Formation energy and minimum optical phonon frequency for a set of crystals of three elements

Below are calculated formation energy and minimum optical phonon frequency for 8 crystals of three elements. The calculations used PBEsol+D3(BJ) and ran in SIESTA. No calculation went into the mean atomic mass. The formula determines it.

| crystal | mean atomic mass (u) | formation energy (eV/atom) | min. optical phonon at Γ (cm⁻¹) |
|---|---|---|---|
| ZnSnO2 (P2_1/m) | 54.0 | -1.29 | 64.29 |
| Au4SO (P-43m) | 139.3 | 0.25 | 14.24 |
| BiSbSe3 (R3m) | 113.5 | -0.36 | 56.10 |
| Li4SO (P-43m) | 12.6 | -1.41 | -90.30 |
| NaCdF3 (cubic perovskite) | 38.5 | -2.32 | -135.33 |
| Cd4HgSe5 (I-4m2) | 104.5 | -0.42 | 20.94 |
| Zn2BrCl3 (P-6m2) | 52.8 | -0.88 | -31.80 |
| Li3SbO4 (P-43m) | 25.8 | -1.36 | -161.16 |

Sort the crystals by minimum optical phonon frequency, and the mean atomic mass mostly climbs along with it. Not every crystal fits. ZnSnO2 has a higher minimum optical phonon frequency than Au4SO, 64.29 cm⁻¹ against 14.24 cm⁻¹. Yet its mean atomic mass is lower, 54.0 u against 139.3 u. The minimum optical phonon frequency ranges from -161.16 cm⁻¹ for Li3SbO4 up to 64.29 cm⁻¹ for ZnSnO2.

A minus sign in this table has a special meaning. It marks an imaginary phonon frequency. Such a frequency tells us the structure cannot stay stable as it is.